# Calculated outward shift of the neighbours and maximum shift of a host atom for point defects in crystals that contain oxygen

The table lists outward shift of the neighbours and maximum shift of a host atom for 11 point defects in crystals that contain oxygen. All values were calculated at the PBE level with VASP.

| crystal | crystal structure | defect | mean outward shift of neighbours (Å) | max. shift of a host atom (Å) |
|---|---|---|---|---|
| Sr2CaO3 | P-3m1 | O vacancy (next to 6 Sr), −2.4% biaxial strain in the (0001) plane, cell of 23 atoms | 0.04 | 0.0 |
| InGaZnO4 | R3m | Zn-on-Ga antisite, cell of 28 atoms | 0.07 | 0.1 |
| MgZn4O5 | R-3m | Mg vacancy, cell of 39 atoms | 0.15 | 0.2 |
| GaInO3 | R-3 | In-on-Ga antisite, cell of 40 atoms | 0.12 | 0.2 |
| HfSn3O8 | Pmmm | Sn vacancy (site 3 of 3), cell of 23 atoms | 0.13 | 0.2 |
| KIO4 | I4_1/a | K vacancy, cell of 23 atoms | 0.05 | 0.2 |
| Si3GeO8 | P2/m | Si vacancy (site 2 of 2), cell of 47 atoms | 0.14 | 0.2 |
| SrIrO3 | Cmcm | Sr vacancy, cell of 29 atoms | 0.07 | 0.2 |
| In2O3 | Ia-3 | In vacancy (site 1 of 2), cell of 39 atoms | 0.17 | 0.2 |
| TaAgO3 | R-3c | Ta-on-Ag antisite, cell of 30 atoms | -0.37 | 0.6 |
| TaAsO5 | Pnma | O vacancy (site 4 of 4), cell of 27 atoms | 0.02 | 2.6 |

The largest outward shift of the neighbours in the table belongs to the In vacancy in In2O3, at 0.17 Å. The smallest belongs to the Ta-on-Ag antisite in TaAgO3, at -0.37 Å. We see no clear pattern between maximum shift of a host atom and outward shift of the neighbours in this set.